# Gap between filled and empty levels and maximum atomic spin moment in a set of point defects in crystals that contain oxygen

For 15 point defects in crystals that contain oxygen, I calculated gap between filled and empty levels and maximum atomic spin moment with vdW-DF2 in SIESTA 5.4.2, and the table collects them. All calculations start from structures already relaxed with PBE.

| crystal | crystal structure | defect | gap between filled and empty levels (eV) | max. spin moment of an atom (μB) |
|---|---|---|---|---|
| ZnCdO2 | P3m1 | Cd vacancy, cell of 35 atoms | 0.00 | 0.36 |
| V2ZnO6 | C2 | O vacancy (site 2 of 3), cell of 35 atoms | 0.00 | 0.93 |
| Si3GeO8 | Cmmm | 12.5% N | 0.92 | 0.81 |
| Y2SiGeO7 | Cm | N-doped, cell of 33 atoms | 1.12 | 0.75 |
| Mg2ZnCdO4 | P4mm | Cu-doped, cell of 32 atoms | 0.10 | 0.51 |
| AlInCdO4 | Imma | Cu-doped, cell of 28 atoms | 0.17 | 0.55 |
| NaMnO2 | P2/c | O interstitial, cell of 33 atoms | 1.44 | 3.42 |
| Li2NbSbO6 | R-3 | Sb vacancy, cell of 39 atoms | 0.38 | 0.97 |
| LaYNb2O8 | C2 | H-doped, cell of 24 atoms | 0.35 | 0.64 |
| BaZrO3 | cubic perovskite | Fe-doped, cell of 40 atoms | 0.00 | 3.34 |
| Al2GaInO6 | Cm | Al vacancy (6-fold site), cell of 29 atoms | 0.14 | 0.69 |
| BiFeO3 | R3c | Cd-doped, cell of 30 atoms | 0.00 | 3.83 |
| HfTiO4 | Cm | 6.25% N | 0.70 | 0.72 |
| MgZn2CdO4 | Amm2 | 25% Ag | 0.04 | 0.30 |
| MgNiO2 | C2/m | O vacancy (next to 2 Mg and 4 Ni), cell of 23 atoms | 0.00 | 1.55 |

For these crystals, knowing the gap between filled and empty levels tells you little about the maximum atomic spin moment. Of all entries, Cd-doped BiFeO3 shows the largest maximum atomic spin moment, 3.83 μB, and MgZn2CdO4 with 25% Ag the smallest, 0.30 μB. If you take the 4 crystals that contain cadmium, their maximum atomic spin moment averages 0.43 μB, while the rest come to 1.60 μB.